# Table of minimum direct gaps for crystals that contain lead

The table lists the minimum direct gaps of 6 crystals that contain lead, calculated with PW91 in FLEUR. Before these calculations, each structure was relaxed with PBEsol. The mean atomic mass is taken from the formula, not from any calculation.

```
crystal,minimum direct gap (eV),mean atomic mass (u)
Ti2SnPbO6 (P4/mmm),1.269,51.8
Sr2TiPbO6 (I4/m),1.764,52.6
TiSnPb2O6 (P4/mmm),1.858,67.7
ZrSnPb2O6 (P4/mmm),2.480,72.0
HfSnPb2O6 (P4/mmm),2.538,80.8
HfAl2PbO6 (P4/mmm),3.096,53.6
```

A higher mean atomic mass tends to go with a larger minimum direct gap. Against this, ZrSnPb2O6 has a higher mean atomic mass than HfAl2PbO6 (72.0 u against 53.6 u) but a smaller minimum direct gap (2.480 eV against 3.096 eV). Crystals that contain titanium (3 in the table) average 1.630 eV in minimum direct gap, the remaining ones 2.705 eV.